# Computed bulk modulus and lattice parameter a: crystals of space group I-42m that contain sulfur

The table lists bulk modulus and lattice parameter a for 11 crystals of space group I-42m that contain sulfur, calculated with MACE-MPA-0 in MACE.

| crystal | bulk modulus (GPa) | a (Å) |
|---|---|---|
| KLi2PS4 | 29.09 | 6.490 |
| KAg2PS4 | 33.38 | 6.593 |
| KMg2InS4 | 33.81 | 6.562 |
| Li2CoSnS4 | 37.82 | 7.810 |
| GaInAg2S4 | 54.95 | 5.568 |
| Zn4TeSe2S | 55.54 | 5.821 |
| Mg2AlAgS4 | 58.35 | 5.770 |
| AlGaAg2S4 | 60.52 | 5.326 |
| Mg2AlCuS4 | 62.76 | 5.522 |
| Cu2ZnSnS4 | 66.48 | 5.470 |
| HfMnCu2S4 | 70.30 | 5.524 |

Where the bulk modulus is higher, the lattice parameter a is usually smaller. An exception: Li2CoSnS4 has the higher bulk modulus (37.82 GPa against 29.09 GPa for KLi2PS4) but a larger lattice parameter a (7.810 Å against 6.490 Å).

For the 3 entries that contain copper, the mean lattice parameter a comes to 5.505 Å, compared with 6.242 Å for the rest. Of all entries, Li2CoSnS4 has the largest lattice parameter a, at 7.810 Å, and AlGaAg2S4 the smallest, at 5.326 Å.